Properties of crystals of space group R-3m that contain bismuth: formation energy and density

The table below lists the formation energy and density of 14 crystals of space group R-3m that contain bismuth, calculated with MACE-MPA-0 in MACE.

```
crystal      formation energy (eV/atom)  density (g/cm³)
AgSnBi                            0.044            7.993
Na4BiSb3Se8                      -0.667            5.043
NaBiSe2                          -0.753            5.845
NaAu4Bi2                         -0.072           12.620
PdBi                             -0.164           11.388
GaBi                              0.131            8.485
KBiO2                            -1.466            6.382
BiSb3                             0.000            7.066
GeBi2Te2S2                       -0.005            6.856
TlBiSe2                          -0.468            7.637
Mg2BiBr                          -0.579            5.031
CsLi6BiO6                        -1.775            4.824
Cs4VBiCl12                       -1.628            3.111
AgAuPdBi                         -0.069           12.888
```

There is a general tendency for the density to be higher when the formation energy is higher. Against this tendency, the density of BiSb3 is lower than that of PdBi, 7.066 g/cm³ as opposed to 11.388 g/cm³, even though BiSb3 has the higher formation energy of the two (0.000 eV/atom as opposed to -0.164 eV/atom). AgSnBi likewise departs from the trend. Its formation energy (0.044 eV/atom) is higher than that of NaAu4Bi2 (-0.072 eV/atom), while its density, at 7.993 g/cm³, is lower than the 12.620 g/cm³ of NaAu4Bi2.